Calculated with r2SCAN+D3(BJ) in VASP 6.6.1, the volume per atom, formation energy and net spin moment per atom of 8 crystals of three elements are collected in the table below. The column for mean atomic mass follows from each formula and is not an output of the calculations.

<table>
<tr><th>crystal</th><th>volume per atom (Å³)</th><th>formation energy (eV/atom)</th><th>net moment per atom (μB)</th><th>mean atomic mass (u)</th></tr>
<tr><td>TiReS4 (P-3m1)</td><td>18.5</td><td>-0.9165</td><td>0.08</td><td>60.39</td></tr>
<tr><td>CuGeO3 (Pmma)</td><td>11.7</td><td>-1.3882</td><td>0.20</td><td>36.83</td></tr>
<tr><td>VP2S6 (R3)</td><td>20.8</td><td>-0.5597</td><td>0.11</td><td>33.92</td></tr>
<tr><td>VPtTe4 (P2/m)</td><td>25.8</td><td>-0.3957</td><td>0.30</td><td>126.07</td></tr>
<tr><td>VI2Cl2 (Cmmm)</td><td>28.8</td><td>-1.0943</td><td>0.20</td><td>75.13</td></tr>
<tr><td>CuSnO3 (Pmma)</td><td>11.6</td><td>-1.2276</td><td>0.20</td><td>46.05</td></tr>
<tr><td>Nd2SeO2 (P-3m1)</td><td>19.0</td><td>-3.3796</td><td>1.20</td><td>79.89</td></tr>
<tr><td>Nd2TeO2 (P-3m1)</td><td>20.7</td><td>-3.1604</td><td>1.20</td><td>89.62</td></tr>
</table>

Where net spin moment per atom is larger, mean atomic mass is usually higher too. Against the tendency, CuGeO3 shows a larger net spin moment per atom than TiReS4 (0.20 μB vs. 0.08 μB), while its mean atomic mass is lower (36.83 u vs. 60.39 u). Mean net spin moment per atom: 0.70 μB for the 4 crystals that contain oxygen, 0.17 μB for all others.